# Point defects in crystals that contain yttrium: substitution energy, density of states near the Fermi level and distance to the site's neighbours

This table lists substitution energy, density of states near the Fermi level and distance to the site's neighbours for 13 point defects in crystals that contain yttrium. All values were calculated with PBEsol in VASP.

```
crystal  crystal structure                      defect  substitution energy (eV)  DOS within 0.4 eV of the Fermi level (states/eV per atom)  mean distance to neighbours (Å)
YSc2N3               P-3m1  Zr-doped, cell of 24 atoms                    -0.538                                                        0.1                           2.2519
YGa5Co              P4/mmm  Ni-doped, cell of 28 atoms                     0.067                                                        0.4                           2.4600
LiYCu4               F-43m  Fe-doped, cell of 24 atoms                     0.786                                                        0.6                           2.4628
Y2H2C                P-3m1   N-doped, cell of 30 atoms                    -3.333                                                        0.2                           2.4705
YNi2Si2             I4/mmm  In-doped, cell of 25 atoms                     1.849                                                        0.6                           2.5356
YAl2           cubic Laves  Si-doped, cell of 24 atoms                    -0.190                                                        0.5                           2.7581
YAs              rock salt   P-doped, cell of 32 atoms                    -0.148                                                        0.1                           2.8381
YAlNi                P-62m  Li-doped, cell of 27 atoms                     1.322                                                        0.7                           2.8789
YSi2                P6/mmm  Hf-doped, cell of 36 atoms                     1.285                                                        0.5                           2.9771
YAl3              P6_3/mmc  Ga-doped, cell of 24 atoms                    -0.208                                                        0.3                           2.9928
YIr2           cubic Laves  Sc-doped, cell of 24 atoms                     0.244                                                        0.8                           3.1075
YPt5                P6/mmm  Sc-doped, cell of 36 atoms                     1.142                                                        0.7                           3.2817
Y                      hcp  La-doped, cell of 36 atoms                     0.102                                                        1.6                           3.5591
```

Where the substitution energy is higher, the density of states near the Fermi level is usually higher too. In-doped YNi2Si2 and La-doped Y are one exception to this. The substitution energy of In-doped YNi2Si2 is higher (1.849 eV against 0.102 eV). Its density of states near the Fermi level is lower (0.6 states/eV per atom against 1.6 states/eV per atom).